Calculated effective electron mass and band gap of crystals that contain indium

I used CP2K 2026.2 with PBE+D4 to calculate the effective electron mass and band gap of 11 crystals that contain indium. The table collects the results. I had relaxed the crystal structures with PBEsol before these calculations.

```json
[
  {"crystal": "Ga3InC6N12 (R3)", "electron mass (mₑ)": 0.943, "band gap (eV)": 1.94},
  {"crystal": "GaInC3N6 (R3c)", "electron mass (mₑ)": 0.931, "band gap (eV)": 2.05},
  {"crystal": "GaIn3C6N12 (R3)", "electron mass (mₑ)": 0.865, "band gap (eV)": 2.08},
  {"crystal": "Al3InN4 (P3m1)", "electron mass (mₑ)": 0.265, "band gap (eV)": 1.45},
  {"crystal": "AlIn2P3 (Cm)", "electron mass (mₑ)": 0.112, "band gap (eV)": 1.30},
  {"crystal": "AlGa4InAs2P4 (Cm)", "electron mass (mₑ)": 0.095, "band gap (eV)": 1.22},
  {"crystal": "GaIn2P3 (Cm)", "electron mass (mₑ)": 0.070, "band gap (eV)": 0.79},
  {"crystal": "GaIn3P4 (R3m)", "electron mass (mₑ)": 0.068, "band gap (eV)": 0.54},
  {"crystal": "GaIn5P6 (P3m1)", "electron mass (mₑ)": 0.065, "band gap (eV)": 0.51},
  {"crystal": "AlIn3As2P2 (Fmm2)", "electron mass (mₑ)": 0.055, "band gap (eV)": 0.65},
  {"crystal": "In3AsP2 (I-4m2)", "electron mass (mₑ)": 0.026, "band gap (eV)": 0.32}
]
```

- The effective electron mass ranges from 0.026 mₑ for In3AsP2 to 0.943 mₑ for Ga3InC6N12.
- As a rule, the band gap and the effective electron mass rise together in this table, though not in every case.
- The tendency does not hold for GaIn3C6N12 and Ga3InC6N12. The band gap of GaIn3C6N12 is larger (2.08 eV against 1.94 eV), but its effective electron mass (0.865 mₑ) is smaller than that of Ga3InC6N12 (0.943 mₑ).

The band gaps here come from PBE+D4, which usually gives smaller values than measurements do. Whether all of these crystals can actually be made is not settled by calculations like these, and some exist only on paper.